### Mean nearest-neighbour distance, ionisation energy, electron affinity and band gap across films with (110) faces that contain arsenic

The table below collects the mean nearest-neighbour distance, ionisation energy, electron affinity and band gap for 9 films with (110) faces that contain arsenic, computed with r2SCAN in VASP.

| crystal | crystal structure | film | mean nearest-neighbour distance (Å) | ionisation energy (eV) | electron affinity (eV) | band gap (eV) |
|---|---|---|---|---|---|---|
| Al2AsP(110) | Pmn2_1 | 13.6 Å | 2.3588 | 5.73 | 3.785 | 1.945 |
| LiMgAs(110) | half-Heusler | 11.0 Å | 2.6173 | 4.77 | 2.876 | 1.898 |
| MgSiAs2(110) | I-42d | 4.2 Å | 2.3290 | 5.64 | 4.221 | 1.414 |
| AlAs(110) | zinc blende | 12.2 Å | 2.4367 | 5.62 | 4.243 | 1.377 |
| GaAs(110) | zinc blende | 14.3 Å | 2.4399 | 5.15 | 4.091 | 1.054 |
| BeSiAs2(110) | I-42d | 7.5 Å | 2.2523 | 5.48 | 4.742 | 0.742 |
| Al3SbAs2(110) | – | 12 Å, Sb at the surface | 2.4633 | 4.95 | 4.228 | 0.721 |
| BAs(110) | zinc blende | 15.2 Å | 2.0505 | 5.28 | 4.747 | 0.533 |
| BSi2As(110) | I-42d | 3.6 Å | 1.9909 | 4.93 | 4.546 | 0.385 |

There's a trend here: go to a larger band gap and the electron affinity tends to be smaller. Take Al2AsP(110) and LiMgAs(110), though. The band gap of Al2AsP(110) is larger, 1.945 eV to 1.898 eV, but its electron affinity, at 3.785 eV, is larger than the 2.876 eV of LiMgAs(110). Of all the crystals here, Al2AsP(110) gives the largest band gap, 1.945 eV, and BSi2As(110) the smallest band gap, 0.385 eV.